Maximum atomic spin moments of crystals that contain copper: calculated values

Listed below are 14 crystals that contain copper with their maximum atomic spin moments. These are calculated values, obtained with TPSS in VASP. The crystal structures had been relaxed beforehand with PBEsol. The mean atomic mass is simply derived from the formula and is not a calculated result.

<table>
<tr><th>crystal</th><th>mean atomic mass (u)</th><th>max. spin moment of an atom (μB)</th></tr>
<tr><td>MnCuO2 (P-1)</td><td>38</td><td>3.5</td></tr>
<tr><td>MgCu3O4 (P4/mmm)</td><td>35</td><td>0.6</td></tr>
<tr><td>Co4Ni5Cu3 (Pmm2)</td><td>60</td><td>1.7</td></tr>
<tr><td>CoCu (R-3m)</td><td>61</td><td>1.6</td></tr>
<tr><td>Co5Cu (P2/m)</td><td>60</td><td>1.6</td></tr>
<tr><td>Ta2FeCuO7 (C2)</td><td>54</td><td>3.9</td></tr>
<tr><td>CrCuS2 (R-3m)</td><td>45</td><td>2.9</td></tr>
<tr><td>Mg2Cu3O5 (I-4m2)</td><td>32</td><td>0.4</td></tr>
<tr><td>Co3Cu3Pt2 (P-4m2)</td><td>95</td><td>1.8</td></tr>
<tr><td>CoCu2 (CdI2 type)</td><td>62</td><td>1.5</td></tr>
<tr><td>MgCuGeSnO6 (R3)</td><td>38</td><td>0.6</td></tr>
<tr><td>K2MnCdCu2S4 (P-4m2)</td><td>50</td><td>4.1</td></tr>
<tr><td>CoCu (Fd-3m)</td><td>61</td><td>1.6</td></tr>
<tr><td>CoCu (WC type)</td><td>61</td><td>1.6</td></tr>
</table>

The largest maximum atomic spin moment belongs to K2MnCdCu2S4 (4.1 μB), and the smallest maximum atomic spin moment to Mg2Cu3O5 (0.4 μB). There is no evident connection between the mean atomic mass and the maximum atomic spin moment among these crystals. Of the crystals in the table, 3 contain magnesium. Their mean maximum atomic spin moment is 0.5 μB, while that of the others is 2.3 μB.